### Table of Fermi velocities for crystals that contain titanium

For 12 crystals that contain titanium, the table gives the Fermi velocities as calculated with LDA in GPAW 26.7.0. The crystal structures used here are relaxed beforehand with r2SCAN. We take the mean atomic mass from the formula, not from the calculations.

```
crystal             mean atomic mass (u)  mean Fermi velocity (×10⁵ m/s)
Ti2SiGe (C2/m)                        49                             3.4
TiVC2 (R-3m)                          31                             4.1
ZrTiN2 (P4/mmm)                       42                             7.2
TiSi (Cmmm)                           38                             4.4
TiRu2Sn (Heusler)                     92                             2.1
ZrTiSiGe (Pmmm)                       60                             3.6
TiAl3 (Cu3Au type)                    32                             5.2
TiMoSiC (R3m)                         46                             3.4
TiNbC2 (R-3m)                         41                             6.1
TiWSiC (R3m)                          68                             3.7
HfTiPC (P3m1)                         67                             2.9
ZrTiCN (P4/mmm)                       41                             6.0
```

In most cases, a higher Fermi velocity goes together with a lower mean atomic mass. One departure is seen for ZrTiN2, whose Fermi velocity of 7.2 ×10⁵ m/s is higher than the 4.1 ×10⁵ m/s of TiVC2, while its mean atomic mass of 42 u is higher than the 31 u of TiVC2.

The table places ZrTiN2 at one end of the Fermi velocity range, with 7.2 ×10⁵ m/s, and TiRu2Sn at the other, with 2.1 ×10⁵ m/s. The 3 crystals that contain zirconium have a mean Fermi velocity of 5.6 ×10⁵ m/s, the others one of 3.9 ×10⁵ m/s.